Here we collect lattice parameter a, density and formation energy of 6 crystals of the NiAs type that contain tellurium, each value calculated with PBEsol using CP2K 2026.2.

```
crystal  a (Å)  density (g/cm³)  formation energy (eV/atom)
PdTe      4.20             8.95                     -0.3901
NbTe      3.64             8.53                     -0.1071
ZrTe      3.73             7.64                     -0.8781
GeTe      4.17             6.07                     -0.0722
TiTe      3.66             6.95                     -0.6176
HfTe      3.67            11.02                     -0.6058
```

The lattice parameter a does not follow the formation energy in any clear way here.